Here are calculated values for 18 crystals that contain tungsten, covering Debye temperature and Poisson's ratio, obtained with PET-OMat-S using UPET. The mean atomic mass given in the table is derived from the formula alone.

| crystal | elastic Debye temperature (K) | mean atomic mass (u) | Poisson's ratio |
|---|---|---|---|
| W3MoN4 (Pmn2_1) | 474 | 88 | 0.33 |
| ZrHf2WN4 (Cmmm) | 425 | 86 | 0.34 |
| TaWMo2P4 (Amm2) | 505 | 85 | 0.23 |
| AlW3C2 (P6_3/mmc) | 394 | 100 | 0.31 |
| Au4W (I4/m) | 127 | 194 | 0.45 |
| ZrHf2WO8 (P-4m2) | 474 | 63 | 0.28 |
| W2MoSi4Ge2 (Fmm2) | 532 | 80 | 0.20 |
| TiVW2N2 (C222) | 391 | 82 | 0.34 |
| NbWC (P3m1) | 445 | 96 | 0.29 |
| Co7W3Mo3 (R3m) | 436 | 96 | 0.28 |
| AlNiCuW (P4mm) | 396 | 83 | 0.30 |
| CoW2Si (F-43m) | 284 | 114 | 0.39 |
| CaWO4 (I4_1/a) | 247 | 48 | 0.39 |
| AlCu2W (P4/mmm) | 393 | 84 | 0.29 |
| TaV2WC4 (C2/m) | 620 | 64 | 0.25 |
| Co7W (Fm-3m) | 455 | 75 | 0.27 |
| TaWCN (P3m1) | 547 | 98 | 0.26 |
| CrW3CN3 (P3m1) | 547 | 82 | 0.28 |

On the whole, a higher Poisson's ratio goes along with a lower Debye temperature in this set. The trend breaks for W3MoN4 relative to Co7W3Mo3, where a higher Poisson's ratio (0.33 rather than 0.28) comes with a Debye temperature that is higher, namely 474 K rather than 436 K. The mean Debye temperature is 557 K over the 3 crystals that contain tantalum and 401 K over the others.